Given: the density of states near the Fermi level and Fermi velocity of 7 crystals that contain platinum, as calculated with PBEsol in FLEUR. All crystal structures had first been relaxed with PBE.

```
crystal,structure,DOS within 0.2 eV of the Fermi level (states/eV per atom),mean Fermi velocity (×10⁵ m/s)
AlPtIr,P3m1,0.373,6.982
ZnPtSn2,P-3m1,0.410,8.532
NiPtW2,C2/m,0.883,4.425
Fe2PtRu,P4/mmm,1.653,2.066
VNiPt,Imm2,0.832,3.480
AlCuPt,P3m1,0.446,6.917
LaZnPt2,P4/mmm,0.407,6.160
```

Where the Fermi velocity is higher, the density of states near the Fermi level tends to be lower. Compare ZnPtSn2 and AlPtIr: ZnPtSn2 has the higher Fermi velocity (8.532 ×10⁵ m/s, 6.982 ×10⁵ m/s), but the higher density of states near the Fermi level (0.410 states/eV per atom, 0.373 states/eV per atom). Fe2PtRu has the highest density of states near the Fermi level in the table, 1.653 states/eV per atom. AlPtIr has the lowest density of states near the Fermi level, 0.373 states/eV per atom.